## Films that contain oxygen: work function and density of states near the Fermi level

Below are work function and density of states near the Fermi level for 12 films that contain oxygen, as obtained from calculations with LDA in SIESTA. The geometries were taken from a previous relaxation with r2SCAN.

| crystal | crystal structure | film | work function (eV) | DOS within 0.2 eV of the Fermi level (states/eV per atom) |
|---|---|---|---|---|
| Ti4CO(110) | I4_1md | 7.4 Å | 2.739 | 1.3 |
| Ti6NO(10-10) | P-31c | 8.9 Å | 2.740 | 0.9 |
| Ba2IrO4(100) | I4/mmm | 6.0 Å | 3.049 | 0.8 |
| HfWO4(010) | Cmmm | 10.4 Å | 3.460 | 0.7 |
| Ti2AlO5(001) | Cmcm | 4.8 Å | 3.563 | 0.6 |
| Ba2Cu3O5(100) | Cmmm | 4.0 Å | 4.029 | 0.7 |
| HfNbO4(100) | P-42_1m | 7.2 Å | 4.230 | 0.4 |
| AlWO4(001) | P2_1/c | 10.0 Å | 4.302 | 0.4 |
| CoPtO2(11-20) | R-3m | 8.4 Å | 4.728 | 0.7 |
| IrRuO4(010) | Cmmm | 12.6 Å | 6.076 | 0.6 |
| NbWO4(100) | Cmmm | 3.5 Å | 6.083 | 0.6 |
| IrO2(110) | I4_1/amd | 8.2 Å | 6.443 | 0.6 |

IrO2(110) has the largest work function, at 6.443 eV. Ti4CO(110) has the smallest, at 2.739 eV. Where the work function is larger, the density of states near the Fermi level is usually lower. Compared with Ti2AlO5(001), CoPtO2(11-20) has a larger work function (4.728 eV against 3.563 eV) but a higher density of states near the Fermi level (0.7 states/eV per atom against 0.6 states/eV per atom), contrary to the tendency.